## Maximum shift of a host atom and outward shift of the neighbours for magnesium vacancies

For each of 19 magnesium vacancies, the table gives maximum shift of a host atom and outward shift of the neighbours. These are PBEsol results obtained with VASP.

```
crystal      crystal structure                                                                  defect  max. shift of a host atom (Å)  mean outward shift of neighbours (Å)
Mg5Pb                      R32                    Mg vacancy (next to 9 Mg and 3 Pb), cell of 23 atoms                           0.06                                −0.026
SrCa3Mg8                  P3m1                              Mg vacancy (site 4 of 4), cell of 35 atoms                           0.07                                −0.009
MgHf                      R-3m                                            Mg vacancy, cell of 31 atoms                           0.08                                −0.035
MgGa2O4                 spinel                                            Mg vacancy, cell of 27 atoms                           0.13                                 0.119
Mg2Zn3SeS4                 R3m                              Mg vacancy (next to 4 S), cell of 29 atoms                           0.15                                −0.113
Mg3H3N                   Pm-3m                                            Mg vacancy, cell of 55 atoms                           0.15                                 0.119
MgCdSe2                  I-42d                                            Mg vacancy, cell of 31 atoms                           0.18                                −0.172
MgSi2                     R-3m                                            Mg vacancy, cell of 47 atoms                           0.20                                −0.072
LaMg2Te3F                P-6m2  Mg vacancy, +1.6% biaxial strain in the (0001) plane, cell of 27 atoms                           0.20                                −0.019
MgSiO3                    C2/m                                            Mg vacancy, cell of 29 atoms                           0.22                                 0.014
Mg2Zn3CdSe6               P3m1                              Mg vacancy (site 1 of 2), cell of 35 atoms                           0.23                                −0.207
Mg3Zn2CdSe6               P3m1                              Mg vacancy (site 2 of 3), cell of 35 atoms                           0.23                                −0.191
Na2MgSn               P6_3/mmc  Mg vacancy, +1.5% biaxial strain in the (0001) plane, cell of 31 atoms                           0.24                                 0.106
MgZn3O4                   Amm2                                            Mg vacancy, cell of 31 atoms                           0.25                                 0.206
MgZnO2                      Pm                              Mg vacancy (site 3 of 3), cell of 23 atoms                           0.27                                 0.211
Mg3Zn4O7                   R3m                              Mg vacancy (site 2 of 3), cell of 41 atoms                           0.32                                 0.287
Mg2HgSeS2                 P3m1                     Mg vacancy (next to 3 S and 1 Se), cell of 23 atoms                           0.37                                −0.081
Mg4TeSe3                 P-43m                                            Mg vacancy, cell of 31 atoms                           0.65                                −0.193
Mg3Sb2P4                 P-43m                                            Mg vacancy, cell of 35 atoms                           0.74                                 0.399
```

In this table, outward shift of the neighbours does not follow maximum shift of a host atom in any clear way. The mean outward shift of the neighbours is −0.160 Å among the 6 crystals that contain selenium and 0.100 Å among the others. Outward shift of the neighbours ranges from −0.207 Å for the Mg vacancy in Mg2Zn3CdSe6 to 0.399 Å for the Mg vacancy in Mg3Sb2P4.